**A table of density of states near the Fermi level and work function for films with (001) faces**

This table collects calculated density of states near the Fermi level and work function for 8 films with (001) faces, obtained with LDA in SIESTA. The crystal structures had been relaxed with PBE before these calculations.

| crystal | crystal structure | film | DOS within 0.2 eV of the Fermi level (states/eV per atom) | work function (eV) |
|---|---|---|---|---|
| MnP(001) | Pnma | 8.8 Å | 0.74 | 5.03 |
| CoAs(001) | Pnma | 5.9 Å | 0.67 | 4.99 |
| Pt4Ir(001) | I4/m | 3.9 Å | 1.60 | 6.03 |
| IrWO4(001) | P2_1/c | 5.2 Å | 0.58 | 6.09 |
| MnS2(001) | Pa-3 | 11.0 Å | 0.80 | 5.13 |
| W2MoSi6(001) | Immm | 19.4 Å | 0.35 | 4.93 |
| Mg3Ru2(001) | P4_132 | 3.5 Å | 1.00 | 3.58 |
| CoNiSiGe(001) | P2_1 | 9.2 Å | 0.47 | 4.62 |

The highest density of states near the Fermi level belongs to Pt4Ir(001), at 1.60 states/eV per atom, while W2MoSi6(001) has the lowest, at 0.35 states/eV per atom. In this table, the work function and the density of states near the Fermi level show no clear relation. Although Pt4Ir(001) and IrWO4(001) are close in work function (6.03 eV against 6.09 eV), their densities of states near the Fermi level are clearly apart: 1.60 states/eV per atom for Pt4Ir(001) and 0.58 states/eV per atom for IrWO4(001).